**Table: mean nearest-neighbour distance and density, crystals of two elements**

Table of mean nearest-neighbour distance and density, calculated with PBE in VASP, covering 16 crystals of two elements. Unlike the other columns, the mean atomic mass follows from the formula alone.

| crystal | mean nearest-neighbour distance (Å) | mean atomic mass (u) | density (g/cm³) |
|---|---|---|---|
| Nb3Si (Cu3Au type) | 2.87 | 76.7 | 7.58 |
| SrCl2 (Pnnm) | 2.92 | 52.8 | 2.56 |
| CrN (WC type) | 2.02 | 33.0 | 6.80 |
| Sb3As (R-3m) | 2.75 | 110.1 | 6.09 |
| ScAl3 (Cu3Au type) | 2.90 | 31.5 | 3.02 |
| CuRh (Cmmm) | 2.59 | 83.2 | 10.29 |
| GeS2 (Pa-3) | 2.48 | 45.6 | 4.11 |
| Ni5Cu (Cm) | 2.48 | 59.5 | 8.92 |
| NiS (wurtzite) | 2.19 | 45.4 | 4.68 |
| Al3S2 (R32) | 2.39 | 29.0 | 1.94 |
| CoRh (P-3m1) | 2.54 | 80.9 | 10.59 |
| AuPt (P4/mmm) | 2.84 | 196.0 | 19.48 |
| Co3Rh (Pmm2) | 2.52 | 69.9 | 9.80 |
| ScTe (NiAs type) | 2.95 | 86.3 | 5.56 |
| NiAs (NiAs type) | 2.46 | 66.8 | 7.63 |
| Co2Si5 (P4/mmm) | 2.36 | 36.9 | 4.58 |

In crystals whose mean atomic mass is higher, the density is mostly higher. The trend fails for Sb3As and Co3Rh. Although the mean atomic mass of Sb3As is higher (110.1 u, against 69.9 u), its density is lower, at 6.09 g/cm³ against 9.80 g/cm³. Volume per atom: 30.012 Å³ for Sb3As, 11.853 Å³ for Co3Rh. The extra room taken by each atom in Sb3As outweighs their greater mass, which makes it the less dense crystal. For the 3 entries that contain sulfur, the mean density comes to 3.58 g/cm³, against 7.92 g/cm³ for the others. Range of density: from 1.94 g/cm³ for Al3S2 up to 19.48 g/cm³ for AuPt.